# Point defects in crystals that contain calcium: calculated maximum shift of a host atom and defect formation energy

The table below lists the maximum shift of a host atom and defect formation energy of 13 point defects in crystals that contain calcium, all calculated with r2SCAN in the unnamed plane-wave code.

| crystal | crystal structure | defect | max. shift of a host atom (Å) | defect formation energy (eV) |
|---|---|---|---|---|
| Ca3ZnCu2O6 | P2/m | Zn-on-Cu antisite, cell of 24 atoms | 0.0 | −0.785 |
| Ca3Ag3SbAs2 | P-62m | Ag-on-As antisite, cell of 27 atoms | 0.1 | 3.107 |
| CaCuP | P6_3/mmc | Ca vacancy, cell of 23 atoms | 0.1 | 3.662 |
| Ca3La3Pb2 | R-3m | Pb vacancy (site 2 of 2), cell of 31 atoms | 0.1 | 3.583 |
| Ca2Al7Cu | P4mm | Ca vacancy (next to 16 Al), cell of 39 atoms | 0.1 | 2.737 |
| Ca2Ge | antifluorite | Ca interstitial, cell of 49 atoms | 0.2 | 1.975 |
| CaGe2O5 | P-1 | O vacancy (site 2 of 5), cell of 31 atoms | 0.3 | 3.998 |
| Ca2Si | Pnma | Ca vacancy (3-fold site), cell of 23 atoms | 0.3 | 2.888 |
| Ca2GeO4 | P2_1/c | O vacancy (site 4 of 4), cell of 27 atoms | 0.4 | 3.908 |
| Ca3SiO5 | R3m | Ca vacancy (site 1 of 3), cell of 26 atoms | 0.5 | 8.241 |
| Ca2Al3As3 | P4mm | Al vacancy (10-fold site), cell of 31 atoms | 0.7 | 0.174 |
| CsCaH3 | R-3m | O interstitial, −1% biaxial strain in the (111) plane, cell of 46 atoms | 1.0 | −3.817 |
| CaMgHf2P4 | P4/mmm | Ca interstitial, cell of 33 atoms | 2.2 | 0.915 |

In this set of crystals, knowing the defect formation energy tells us little about the maximum shift of a host atom. The maximum shift of a host atom is largest for the Ca interstitial in CaMgHf2P4, at 2.2 Å, and smallest for the Zn-on-Cu antisite in Ca3ZnCu2O6, at 0.0 Å.